**Computed mean nearest-neighbour distance, density and band gap of crystals of space group I4_1/a**

This memo covers 7 crystals of space group I4_1/a. For each one the table gives mean nearest-neighbour distance, density and band gap, as calculated with mBEEF in VASP 6.6.1.

```
crystal  mean nearest-neighbour distance (Å)  density (g/cm³)  band gap (eV)
SrWS4                                 2.3415              4.0          1.614
CaWS4                                 2.3179              3.8          1.330
CdWS4                                 2.2516              4.0          0.617
ZrSnO4                                2.0145              6.6          3.787
YVO4                                  1.8296              4.7          3.141
LuVO4                                 1.8227              7.0          2.882
ScVO4                                 1.8089              4.2          2.774
```

For mean nearest-neighbour distance, the range runs from 1.8089 Å for ScVO4 up to 2.3415 Å for SrWS4. In most cases a larger mean nearest-neighbour distance goes along with a lower density. The trend breaks for ZrSnO4 and ScVO4. With 2.0145 Å against 1.8089 Å, the mean nearest-neighbour distance of ZrSnO4 is larger, while its density of 6.6 g/cm³ is higher than the 4.2 g/cm³ of ScVO4.